## Electron affinity, minimum direct gap and ionisation energy for a set of films with (10-11) faces

Calculations with PBEsol in VASP gave the electron affinity, minimum direct gap and ionisation energy of the 19 films with (10-11) faces in this table.

```
crystal          crystal structure                     film  electron affinity (eV)  minimum direct gap (eV)  ionisation energy (eV)
In2O3(10-11)                  R-3c                    9.1 Å                   5.605                      1.0                     6.6
Ga2O3(10-11)                  R-3c                    8.3 Å                   5.420                      2.0                     7.4
GaInO3(10-11)                  R-3                    8.6 Å                   5.251                      1.2                     6.5
SrSb2O6(10-11)               P-31m                   10.5 Å                   4.777                      2.2                     6.9
Si6SeO11(10-11)                  –  14 Å, Se at the surface                   4.721                      1.4                     6.1
CaCd2Sb2(10-11)              P-3m1                   14.2 Å                   3.972                      0.6                     4.4
SrZn2Sb2(10-11)              P-3m1                   13.8 Å                   3.935                      0.4                     4.2
CaZn2P2(10-11)               P-3m1                   12.3 Å                   3.932                      1.0                     4.8
SiSn(10-11)                   R-3m          3.6 Å, H-capped                   3.705                      1.5                     5.2
CaZn2Sb2(10-11)              P-3m1                   10.2 Å                   3.700                      0.7                     4.0
Al2O3(10-11)                  R-3c                    3.9 Å                   3.655                      3.5                     7.0
MgZn2N2(10-11)               P-3m1                    7.7 Å                   3.644                      0.4                     4.1
SrCd2As2(10-11)              P-3m1                   10.2 Å                   3.307                      0.6                     3.9
BaCd2Sb2(10-11)              P-3m1                    7.3 Å                   3.204                      0.8                     3.8
NaNbO3(10-11)                  R-3                   13.3 Å                   2.690                      4.0                     6.5
Li2SnN2(10-11)               P-3m1                    5.0 Å                   2.032                      1.1                     3.1
La2SO2(10-11)                P-3m1                    9.3 Å                   2.017                      3.0                     4.9
La2O3(10-11)                 P-3m1                    8.9 Å                   1.001                      1.4                     2.3
C(10-11)                       R-3         10.3 Å, H-capped                   0.972                      4.2                     3.9
```

Of these, In2O3(10-11) has the largest electron affinity (5.605 eV) and C(10-11) the smallest electron affinity (0.972 eV). Crystals with a higher ionisation energy mostly have a larger electron affinity. The tendency does not hold for NaNbO3(10-11) against SrZn2Sb2(10-11). With an ionisation energy of 6.5 eV against 4.2 eV, NaNbO3(10-11) still has an electron affinity of 2.690 eV, which is smaller than the 3.935 eV of SrZn2Sb2(10-11). In2O3(10-11) and NaNbO3(10-11) have nearly the same ionisation energy (6.6 eV and 6.5 eV), but their electron affinity differs clearly: 5.605 eV against 2.690 eV.